Data brief: minimum direct gap, volume per atom and density of crystals of space group P3m1

This brief covers 10 crystals of space group P3m1. For each, it gives minimum direct gap, volume per atom and density. The values come from r2SCAN calculations run in VASP.

```
crystal,minimum direct gap (eV),volume per atom (Å³),density (g/cm³)
Lu2YSc3O9,4.34,12.07,6.584
Pb4Te2SeS,1.23,39.29,6.313
ZnCd2HgSe4,0.54,27.51,6.086
ZnCd2TeSe2,1.02,28.77,5.539
Cd6Se5S,1.10,28.33,5.380
AlGaBN3,3.79,9.29,4.456
YSc3Al2O9,3.49,10.74,4.347
Si5Ge7,0.57,21.55,4.165
Sc2AlGaN4,3.22,12.67,3.976
Sc5Al3N8,2.32,12.18,3.559
```

For volume per atom, Pb4Te2SeS leads with 39.29 Å³. AlGaBN3 comes last with 9.29 Å³. The trend is negative. A larger minimum direct gap usually comes with a smaller volume per atom.

Not every pair fits. For Pb4Te2SeS, the minimum direct gap is 1.23 eV, larger than the 0.54 eV of ZnCd2HgSe4. Its volume per atom of 39.29 Å³ is larger than the 27.51 Å³ of ZnCd2HgSe4. Cd6Se5S and Si5Ge7 form another exception. Cd6Se5S has the larger minimum direct gap, at 1.10 eV against 0.57 eV. Yet its volume per atom is larger, at 28.33 Å³ against 21.55 Å³. Of the crystals listed, 4 contain selenium. On average, their volume per atom is 30.98 Å³. For the others it is 13.08 Å³.